This entry covers 15 films with (100) faces. Their minimum direct gap and surface energy were calculated with PBEsol, using VASP.

```json
[
  {"crystal": "ZnSiN2(100)", "crystal structure": "Pna2_1", "film": "7.9 Å", "minimum direct gap (eV)": 2.1, "surface energy (J/m²)": 2.1},
  {"crystal": "SiGeO4(100)", "crystal structure": "P-42_1m", "film": "4.3 Å", "minimum direct gap (eV)": 3.2, "surface energy (J/m²)": 1.1},
  {"crystal": "HfTiO4(100)", "crystal structure": "P-42_1m", "film": "9.4 Å", "minimum direct gap (eV)": 3.0, "surface energy (J/m²)": 1.0},
  {"crystal": "HfWO4(100)", "crystal structure": "P4/nmm", "film": "3.5 Å", "minimum direct gap (eV)": 0.3, "surface energy (J/m²)": 1.0},
  {"crystal": "Sr2ScVO6(100)", "crystal structure": "I4/m", "film": "11.1 Å", "minimum direct gap (eV)": 1.7, "surface energy (J/m²)": 0.9},
  {"crystal": "PbO2(100)", "crystal structure": "rutile", "film": "12.5 Å", "minimum direct gap (eV)": 0.3, "surface energy (J/m²)": 0.8},
  {"crystal": "Sr2Ca2SiGe(100)", "crystal structure": "Pmn2_1", "film": "9.8 Å", "minimum direct gap (eV)": 0.3, "surface energy (J/m²)": 0.8},
  {"crystal": "InBAsP(100)", "crystal structure": "Pmn2_1", "film": "7.4 Å", "minimum direct gap (eV)": 1.2, "surface energy (J/m²)": 0.7},
  {"crystal": "Ga2InSbP2(100)", "crystal structure": "I-4m2", "film": "4.1 Å", "minimum direct gap (eV)": 0.8, "surface energy (J/m²)": 0.5},
  {"crystal": "Pb6TeSe2S3(100)", "crystal structure": "C2/m", "film": "19.2 Å", "minimum direct gap (eV)": 0.2, "surface energy (J/m²)": 0.4},
  {"crystal": "Ga2InSb3(100)", "crystal structure": "I-4m2", "film": "4.4 Å", "minimum direct gap (eV)": 0.7, "surface energy (J/m²)": 0.4},
  {"crystal": "MgCd4Se5(100)", "crystal structure": "I-4m2", "film": "4.3 Å", "minimum direct gap (eV)": 2.0, "surface energy (J/m²)": 0.3},
  {"crystal": "BaLa2Cl8(100)", "crystal structure": "C2/m", "film": "4.2 Å", "minimum direct gap (eV)": 3.9, "surface energy (J/m²)": 0.3},
  {"crystal": "Pb3Se2S(100)", "crystal structure": "Immm", "film": "4.3 Å", "minimum direct gap (eV)": 1.8, "surface energy (J/m²)": 0.3},
  {"crystal": "NbBiTe4(100)", "crystal structure": "Pmn2_1", "film": "3.8 Å", "minimum direct gap (eV)": 1.5, "surface energy (J/m²)": 0.2}
]
```

The largest minimum direct gap here is 3.9 eV, for BaLa2Cl8(100). The smallest is 0.2 eV, for Pb6TeSe2S3(100). These data show no clear trend of minimum direct gap with surface energy.